### Table of lattice parameter b and effective hole mass for crystals of space group Pm

For 8 crystals of space group Pm we calculated the lattice parameter b and effective hole mass with LDA in GPAW, and the results are gathered in the table below.

```
crystal	b (Å)	hole mass (mₑ)
TaVO5	3.58	1.8
Si2GeN4	2.96	1.2
WMoS4	3.13	0.7
KTlH4N2	3.50	0.6
Al3InP4	3.90	0.4
Al2Ga2AsP3	3.87	0.3
Mg3Cd4HgSe8	4.23	0.3
Zn8Cd2Te5Se4S	4.12	0.2
```

Crystals with a larger effective hole mass mostly have a smaller lattice parameter b, although the trend is not strict. One exception to this is TaVO5, which has a larger effective hole mass than WMoS4 (1.8 mₑ against 0.7 mₑ), yet its lattice parameter b of 3.58 Å is larger than the 3.13 Å of WMoS4. The effective hole mass ranges from 0.2 mₑ for Zn8Cd2Te5Se4S up to 1.8 mₑ for TaVO5. Calculations of this kind do not tell us whether all of these crystals can actually be made, and some of them exist only on paper.